Calculations with r2SCAN in GPAW give the band gaps shown here. The set holds 16 crystals that contain oxygen. Unlike the other values, the mean atomic mass is not computed. It is read off the formula.

\begin{tabular}{lrrr}
\hline
crystal & structure & mean atomic mass (u) & band gap (eV) \\
\hline
Ba2SiO4 & Pnma & 52.4 & 5.316 \\
KIO3 & R3m & 42.8 & 2.861 \\
HfWO5 & I4mm & 63.2 & 1.980 \\
LaY5Nb2O14 & C2/m & 45.1 & 3.402 \\
BaBiO3 & P2\_1/c & 78.9 & 0.309 \\
Ba3SrTaNbO9 & P3m1 & 61.2 & 3.627 \\
K2NbBiO6 & Pmm2 & 47.6 & 0.000 \\
Sr2HfSnO6 & I4/m & 56.8 & 4.974 \\
LaYO3 & Cm & 55.2 & 3.895 \\
ZrTiSn2O6 & R3m & 47.3 & 2.304 \\
TiSiO4 & P-6m2 & 23.3 & 4.372 \\
ZnSn2O3 & C2/m & 58.5 & 1.608 \\
TiCd2SnO6 & R3 & 48.7 & 2.783 \\
VO2 & I4\_1/amd & 27.6 & 0.000 \\
Ba3SnO4 & I4/mmm & 74.3 & 0.000 \\
ZrHf3O8 & I-42m & 62.9 & 5.030 \\
\hline
\end{tabular}

Band gap and mean atomic mass do not follow each other in any clear way in this set. Split the table in two. The 3 crystals that contain hafnium average 3.995 eV in band gap, the others 2.344 eV.